Formation energy and band gap of crystals that contain zirconium

This table holds calculated formation energy and band gap for 11 crystals that contain zirconium. The method is PBEsol, the program GPAW. Mean atomic masses are taken from the formulas, not from the calculations.

```
crystal        structure  formation energy (eV/atom)  band gap (eV)  mean atomic mass (u)
Zr2HfSnO8          I-42m                      −3.061          3.664                 50.64
Zr2HfTi4TaSi8         Cm                      −0.846          0.000                 59.88
ZrSnO4            I4_1/a                      −2.589          3.259                 45.66
ZrZnCu2Se4         I-42m                      −0.591          0.773                 74.95
ZrSiGe2              R3m                       0.277          0.000                 66.14
ZrTaZnIr            P4mm                      −0.311          0.000                132.44
Zr2HfTiPb4O12       Amm2                      −2.490          2.166                 71.48
ZrHfGe2O6           Pmm2                      −2.325          1.383                 51.10
ZrSi3SnC3           P3m1                       0.300          0.000                 41.28
ZrHfGeSnO8          Pmmm                      −2.561          1.295                 49.09
ZrHfPb2O6             Pm                      −2.549          2.545                 78.01
```

The formation energy mostly falls as the band gap rises: a larger band gap tends to mean a lower formation energy. Compare Zr2HfTiPb4O12 with ZrHfGeSnO8: band gap 2.166 eV against 1.295 eV, formation energy −2.490 eV/atom against −2.561 eV/atom. The band gap of Zr2HfTiPb4O12 is larger, and still its formation energy is higher. The 6 crystals that contain oxygen have a mean band gap of 2.385 eV, the others one of 0.155 eV.